For 6 crystals with the fluorite structure, the band gap and volume per atom listed here come from calculations with rev-vdW-DF2, carried out in Quantum ESPRESSO 7.5. The mean atomic mass shown alongside follows from the formula alone and is not a calculated result.

\begin{tabular}{lrrr}
\hline
crystal & band gap (eV) & mean atomic mass (u) & volume per atom (Å³) \\
\hline
BeCl2 & 1.9 & 26.6 & 17.66 \\
ZrO2 & 3.3 & 41.1 & 11.04 \\
ZrS2 & 0.0 & 51.8 & 20.21 \\
SnCl2 & 2.6 & 63.2 & 27.50 \\
ZrSe2 & 0.0 & 83.1 & 23.58 \\
HgCl2 & 0.0 & 90.5 & 24.31 \\
\hline
\end{tabular}

- ZrO2 has the smallest volume per atom in the table (11.04 Å³), and SnCl2 the largest (27.50 Å³).
- There is a general trend linking the two properties. Crystals whose volume per atom is larger mostly have a mean atomic mass that is higher too.
- The trend does not always hold. BeCl2 has a larger volume per atom than ZrO2 (17.66 Å³ against 11.04 Å³), yet its mean atomic mass is lower: 26.6 u compared with 41.1 u.
- Replacing a single element with the next one down its group of the periodic table raises the volume per atom at every step: ZrO2 11.04 Å³, ZrS2 20.21 Å³, ZrSe2 23.58 Å³.
- Among the 3 entries that contain chlorine, the mean volume per atom is 23.16 Å³, while for the others it is 18.28 Å³.